Crystals that contain aluminium: calculated formation energy, elastic constant C13 and Debye temperature

The table lists the formation energy, elastic constant C13 and Debye temperature of 8 crystals that contain aluminium, calculated at the PET-MAD-S 1.6 level with UPET 0.3.1.

<table>
<tr><th>crystal</th><th>structure</th><th>formation energy (eV/atom)</th><th>C13 (GPa)</th><th>elastic Debye temperature (K)</th></tr>
<tr><td>AlB6P7</td><td>R3m</td><td>-0.41</td><td>62.3</td><td>900.3</td></tr>
<tr><td>InAlN2</td><td>P4/mmm</td><td>-0.44</td><td>160.2</td><td>701.3</td></tr>
<tr><td>Y5Al2N7</td><td>R-3m</td><td>-1.65</td><td>80.4</td><td>592.9</td></tr>
<tr><td>Ta3Al3C5</td><td>P6_3/mmc</td><td>-0.44</td><td>118.2</td><td>575.9</td></tr>
<tr><td>ScAlBiN3</td><td>P3m1</td><td>-0.75</td><td>80.0</td><td>496.4</td></tr>
<tr><td>Al6SbAs3N2</td><td>P3m1</td><td>-0.43</td><td>52.2</td><td>350.0</td></tr>
<tr><td>AlAs</td><td>NiAs type</td><td>-0.29</td><td>58.1</td><td>316.4</td></tr>
<tr><td>Al4Bi3As</td><td>P-4m2</td><td>-0.11</td><td>36.4</td><td>243.0</td></tr>
</table>

Among the crystals considered, Al4Bi3As has the highest formation energy (-0.11 eV/atom), while Y5Al2N7 has the lowest (-1.65 eV/atom). With some exceptions, the crystals with a higher elastic constant C13 show a lower formation energy.

This tendency is not without exceptions. Although InAlN2 has the higher elastic constant C13 (160.2 GPa against 80.4 GPa for Y5Al2N7), its formation energy of -0.44 eV/atom is higher than that of Y5Al2N7, -1.65 eV/atom. Crystals that contain nitrogen, 4 in number, show a mean formation energy of -0.82 eV/atom, whereas the others show a mean of -0.31 eV/atom.